# Density of states near the Fermi level and work function of selected films with (11-20) faces

Here are density of states near the Fermi level and work function of 12 films with (11-20) faces. Every number comes from a PBEsol calculation in GPAW. Geometries come from an earlier relaxation with PBE.

```
crystal          crystal structure                     film  DOS within 0.2 eV of the Fermi level (states/eV per atom)  work function (eV)
NiHI(11-20)               P6_3/mmc                   11.1 Å                                                      0.647                5.23
GaAuAsP(11-20)                 R3m                    3.9 Å                                                      0.418                5.21
Cu2TeSe(11-20)               P-6m2                   10.1 Å                                                      0.608                4.99
CuPt(11-20)                   R-3m                    9.6 Å                                                      0.570                4.93
Cu2Pt(11-20)             CdI2 type                    5.4 Å                                                      0.417                4.78
CoRh(11-20)                WC type                    6.6 Å                                                      1.409                4.54
Hg(11-20)                   P6/mmm                   11.2 Å                                                      0.190                4.18
Ta5V2N7(11-20)                   –   10 Å, V at the surface                                                      0.292                4.15
Ta5Nb2N7(11-20)                  –  10 Å, Nb at the surface                                                      0.434                4.05
Zr3Hf2Ga(11-20)                  –  10 Å, Ga at the surface                                                      1.272                3.67
TaVC(11-20)                   P3m1                    7.6 Å                                                      0.786                3.64
Be(11-20)                      hcp                    3.4 Å                                                      0.133                3.48
```

Of all entries, CoRh(11-20) has the highest density of states near the Fermi level, at 1.409 states/eV per atom. Be(11-20) has the lowest, at 0.133 states/eV per atom. Sorted by work function, the density of states near the Fermi level values are scattered without a clear pattern.